Below you find the densities of states near the Fermi level of 8 crystals of space group R3m. None of these values were measured. They were calculated with PBE in SIESTA. Before these calculations, the structures were relaxed. The method used for that step was PBE+D3(BJ). One column is different from the others. The mean atomic mass comes from the formula, not from the calculations.

```
crystal    mean atomic mass (u)  DOS within 0.2 eV of the Fermi level (states/eV per atom)
Pt2PBr                      125                                                        0.2
TaSe2                       113                                                        0.6
AlAuPI                       95                                                        0.3
AlAuPBr                      84                                                        0.3
TaS2                         82                                                        0.5
AlAuPCl                      73                                                        0.2
NbS2                         52                                                        0.9
Ga2B3AsN4                    30                                                        0.1
```

Which crystal has the highest density of states near the Fermi level? The answer is NbS2, with 0.9 states/eV per atom. The lowest density of states near the Fermi level is found for Ga2B3AsN4, with 0.1 states/eV per atom. Next, compare the density of states near the Fermi level with the mean atomic mass. In this table, the two show no clear relation. Take the 4 crystals that contain phosphorus. Their density of states near the Fermi level averages 0.2 states/eV per atom. The other crystals average 0.5 states/eV per atom.